Computed density of states near the Fermi level, mean nearest-neighbour distance and elastic constant C12 across crystals of two elements

Collected here are the density of states near the Fermi level, mean nearest-neighbour distance and elastic constant C12 of 9 crystals of two elements, as obtained from LDA calculations in VASP 6.6.1.

| crystal | DOS within 0.2 eV of the Fermi level (states/eV per atom) | mean nearest-neighbour distance (Å) | C12 (GPa) |
|---|---|---|---|
| Li3Cd (Fm-3m) | 0.44 | 2.7803 | 26 |
| HfB2 (P6/mmm) | 0.10 | 2.0228 | 76 |
| ZnCu (CsCl type) | 0.24 | 2.4917 | 148 |
| MgTl (CsCl type) | 0.36 | 3.0939 | 42 |
| Li3Mg (Fm-3m) | 0.53 | 2.9059 | 20 |
| AlAg3 (Fm-3m) | 0.25 | 2.7360 | 134 |
| ThTe (rock salt) | 0.84 | 3.1088 | 16 |
| LaGe3 (Cu3Au type) | 0.58 | 3.0790 | 58 |
| Li3Au (Fm-3m) | 0.33 | 2.6418 | 42 |

A tendency can be seen for the density of states near the Fermi level to be lower in crystals whose elastic constant C12 is higher. LaGe3 and Li3Cd run against this tendency: the elastic constant C12 of LaGe3 is higher (58 GPa against 26 GPa), yet its density of states near the Fermi level is higher (0.58 states/eV per atom against 0.44 states/eV per atom). The 3 crystals that contain lithium have a mean elastic constant C12 of 29 GPa, the others one of 79 GPa.